For 18 crystals of four elements, the table gives the mean nearest-neighbour distance and density. These are calculated values, obtained with r2SCAN in VASP 6.6.1. We include the mean atomic mass for reference. It comes from the chemical formula, not from the calculations.

```
crystal             mean nearest-neighbour distance (Å)  mean atomic mass (u)  density (g/cm³)
Zr2HfTiS8 (C222)                                  2.469                    55              4.0
AlGaIn2P4 (R3m)                                   2.409                    56              4.1
LuTiSi2O7 (C2/c)                                  1.717                    36              5.0
Ga7SbAs7P (Cm)                                    2.447                    73              5.2
In2CdSiAs4 (I-42m)                                2.473                    84              5.3
Ga4InSb4P (I-4)                                   2.543                    91              5.4
Cu6SbAsSe8 (Amm2)                                 2.408                    76              5.7
MgZn3Cd4O8 (Pm)                                   2.027                    50              5.9
NaSrInHg (P4/nmm)                                 3.341                   107              6.0
LuYAl2O6 (R3)                                     1.995                    41              6.2
Ba2TiSiO6 (Fm-3m)                                 2.055                    45              6.3
BeHg2SeS2 (P3m1)                                  2.341                    92              6.7
CoNiSeS (P3m1)                                    2.368                    57              6.9
SnPb2SeS2 (Imm2)                                  2.948                   113              7.0
LaAl2BiO6 (P4/nbm)                                2.017                    50              7.7
Ag5HgSbO6 (P-31c)                                 2.101                    74              8.4
WMoSi2Ge2 (Cmm2)                                  2.619                    80              9.4
Ti2VW3N6 (Imm2)                                   2.127                    65             11.2
```

The mean nearest-neighbour distance ranges from 1.717 Å for LuTiSi2O7 up to 3.341 Å for NaSrInHg. There is a tendency for the mean nearest-neighbour distance and the mean atomic mass to rise together: crystals with a larger mean nearest-neighbour distance usually have a higher mean atomic mass. One exception: Zr2HfTiS8 has a larger mean nearest-neighbour distance than BeHg2SeS2 (2.469 Å against 2.341 Å), while its mean atomic mass is lower (55 u against 92 u). AlGaIn2P4 and Ag5HgSbO6 also go against the tendency. Although AlGaIn2P4 has the larger mean nearest-neighbour distance (2.409 Å compared with 2.101 Å), its mean atomic mass (56 u) is lower than that of Ag5HgSbO6 (74 u). The mean nearest-neighbour distance hardly differs between BeHg2SeS2 (2.341 Å) and CoNiSeS (2.368 Å). Their mean atomic masses, however, are quite different, 92 u against 57 u.